Below are the lattice parameter c and mean nearest-neighbour distance of 7 crystals of the NiAs type. None of these numbers comes from experiment. They were all calculated in VASP at the TPSS level.

| crystal | c (Å) | mean nearest-neighbour distance (Å) |
|---|---|---|
| NbAs | 7.0941 | 2.64 |
| NbP | 6.7727 | 2.55 |
| NbN | 5.9209 | 2.25 |
| NbC | 5.6016 | 2.30 |
| ZrN | 5.4931 | 2.30 |
| ZrC | 5.2635 | 2.35 |
| AlN | 4.8756 | 2.05 |

There is a trend here. As the lattice parameter c goes up, the mean nearest-neighbour distance tends to go up too. Expect some exceptions. The trend does not hold for every pair. Compare NbN with ZrC. The lattice parameter c of NbN is 5.9209 Å, that of ZrC is 5.2635 Å. But the mean nearest-neighbour distance of NbN is smaller, at 2.25 Å against 2.35 Å.